For this exercise we calculated the electron affinity and minimum direct gap of 13 films that contain selenium with PBE, using GPAW 26.7.0, and collected the results in the table.

```
crystal,crystal structure,film,electron affinity (eV),minimum direct gap (eV)
MgSe(110),zinc blende,4.2 Å,3.31,3.144
MgCd2SeS2(11-20),P3m1,4.2 Å,3.77,2.394
Mg3TeSeS(11-20),P3m1,6.4 Å,3.28,2.369
Ca2TeSe(11-20),R-3m,8.7 Å,2.63,1.953
SiSe2(110),I-42d,10.0 Å,4.22,1.944
LiInSe2(010),Pna2_1,8.6 Å,4.17,1.845
AlAgSe2(110),I-42d,6.4 Å,4.33,1.584
Cd4Se3S(010),Cm,10.8 Å,4.41,1.417
ZnCd2Se3(100),I-4m2,8.5 Å,4.26,1.409
Cs2Rb2Se3S3(010),Cm,8.0 Å,3.08,1.249
Pb3TeSeS(11-20),P3m1,8.9 Å,3.61,1.244
Pb3SeS2(110),I4/mmm,12.2 Å,3.37,1.110
SnSe(001),rock salt,9.1 Å,3.86,0.383
```

In this table the minimum direct gap and the electron affinity show no clear relation to each other. Compare Ca2TeSe(11-20) and SiSe2(110). The minimum direct gap hardly differs (1.953 eV against 1.944 eV), while the electron affinity differs clearly (2.63 eV against 4.22 eV).

The minimum direct gap is largest for MgSe(110), at 3.144 eV, and smallest for SnSe(001), at 0.383 eV. The 3 crystals that contain magnesium have a mean minimum direct gap of 2.636 eV, the others one of 1.414 eV.